# Crystals that contain caesium: minimum direct gaps

I calculated the minimum direct gaps of 13 crystals that contain caesium with HSE06@PBE, running GPAW 26.7.0, and set out the values in the table below. Before these calculations, I relaxed the structures with a different method, PBE. I have included the mean atomic mass for reference. It is taken from the formula, not computed.

| crystal | structure | mean atomic mass (u) | minimum direct gap (eV) |
|---|---|---|---|
| CsPb2Br5 | I4/mcm | 118 | 4.2 |
| Cs2Sn2I3Br3 | Pmmm | 112 | 0.9 |
| Cs3KAg2As2 | Pm | 100 | 1.5 |
| Cs2Cd2I3Cl3 | P-4m2 | 98 | 1.7 |
| CsSn2Br5 | I4/mcm | 96 | 3.4 |
| Cs2ZnSnBr6 | I4/m | 93 | 2.6 |
| Cs2BrF | P4/mmm | 91 | 5.5 |
| Cs2Ba2Br3Cl3 | P-4m2 | 89 | 5.2 |
| CsCaBr3 | P6_3/mmc | 83 | 5.4 |
| Cs2Sr2Br3Cl3 | P-4m2 | 79 | 5.8 |
| CsLiICl | R3m | 76 | 4.5 |
| CsRbF2 | R-3m | 64 | 7.6 |
| CsKSnCl6 | F-43m | 56 | 3.8 |

The largest minimum direct gap in the table belongs to CsRbF2 and the smallest to Cs2Sn2I3Br3. Looking down the table, I see that the crystals with a larger minimum direct gap mostly show a lower mean atomic mass.

I note an exception in Cs2BrF and CsKSnCl6. Although Cs2BrF has a larger minimum direct gap (5.5 eV) than CsKSnCl6 (3.8 eV), its mean atomic mass of 91 u is higher than the 56 u found for CsKSnCl6. A further exception concerns CsPb2Br5 and Cs2Cd2I3Cl3: CsPb2Br5 has the larger minimum direct gap (4.2 eV against 1.7 eV), yet its mean atomic mass of 118 u is higher than the 98 u of Cs2Cd2I3Cl3. Among the crystals that contain iodine, of which there are 3, the minimum direct gap averages 2.4 eV, while among the rest it averages 4.5 eV.